### Density and volume per atom of selected crystals of three elements

The following table summarizes calculated density and volume per atom for 12 crystals of three elements. The calculations employed PBE as implemented in VASP. Values of the mean atomic mass follow from the formula of each crystal and are not calculation results. Volumes computed with PBE tend to be somewhat larger than experimental ones, so the corresponding densities are slightly underestimated.

| crystal | structure | density (g/cm³) | mean atomic mass (u) | volume per atom (Å³) |
|---|---|---|---|---|
| HoMoN2 | P-6m2 | 7.2 | 72 | 16.8 |
| Si2Bi2Se | P6mm | 6.6 | 111 | 28.0 |
| Ga2SnSe3 | P1 | 5.4 | 83 | 25.1 |
| NbWS4 | P-6m2 | 5.5 | 67 | 20.4 |
| PdRuS3 | cubic perovskite | 5.2 | 61 | 19.3 |
| ZrTiN | P-6m2 | 5.8 | 51 | 14.5 |
| ZnBe2O3 | P-6m2 | 3.1 | 22 | 11.6 |
| Y3AlN4 | Fmm2 | 5.2 | 44 | 13.8 |
| LiRu3Os | P4mm | 9.9 | 100 | 16.7 |
| MoSb2C3 | P6/mmm | 6.9 | 63 | 15.1 |
| W2C5F | P4/mmm | 10.6 | 56 | 8.7 |
| Ga5InP6 | Pmmm | 5.0 | 54 | 17.9 |

The largest volume per atom in the table, 28.0 Å³, belongs to Si2Bi2Se, and the smallest, 8.7 Å³, to W2C5F. In general, the mean atomic mass is higher where the volume per atom is larger, although the relation is not strict. A counterexample is given by NbWS4 and LiRu3Os. With a volume per atom of 20.4 Å³, NbWS4 exceeds LiRu3Os (16.7 Å³) in this respect, but its mean atomic mass, 67 u, is lower than the 100 u found for LiRu3Os.